The table below lists mean nearest-neighbour distance and maximum zone-centre phonon frequency without LO shift for 12 crystals of three elements, calculated with LDA in SIESTA 5.4.2. The mean atomic masses were worked out from the formulas alone.

| crystal | structure | mean nearest-neighbour distance (Å) | max. phonon at Γ, no LO shift (cm⁻¹) | mean atomic mass (u) |
|---|---|---|---|---|
| BSbAs2 | P-3m1 | 2.314 | 815.22 | 70.6 |
| CaHfN2 | R-3m | 2.265 | 639.08 | 61.6 |
| SnSO | P2_13 | 2.301 | 529.32 | 55.6 |
| Al2CdS4 | spinel | 2.422 | 448.63 | 42.1 |
| Al4CoPt | P4/mmm | 2.457 | 425.61 | 60.3 |
| TaNbP2 | Pmm2 | 2.505 | 404.57 | 84.0 |
| Li2Ag4S3 | P-3m1 | 2.525 | 363.40 | 60.2 |
| Mn2ReSi | Heusler | 2.458 | 336.14 | 81.0 |
| Zn2SeS | R3m | 2.339 | 318.47 | 60.4 |
| In2SeS2 | P-3m1 | 2.504 | 275.66 | 74.5 |
| InCuTe2 | I-42d | 2.613 | 197.82 | 108.4 |
| Pb3SbN | Pm-3m | 2.718 | 83.21 | 151.5 |

- The highest maximum zone-centre phonon frequency without LO shift in the table belongs to BSbAs2 (815.22 cm⁻¹), the lowest to Pb3SbN (83.21 cm⁻¹).
- In most pairs of crystals, the one with the higher maximum zone-centre phonon frequency without LO shift has the smaller mean nearest-neighbour distance.
- TaNbP2 and Zn2SeS go against this tendency. TaNbP2 has the higher maximum zone-centre phonon frequency without LO shift (404.57 cm⁻¹ against 318.47 cm⁻¹), yet its mean nearest-neighbour distance is larger (2.505 Å against 2.339 Å).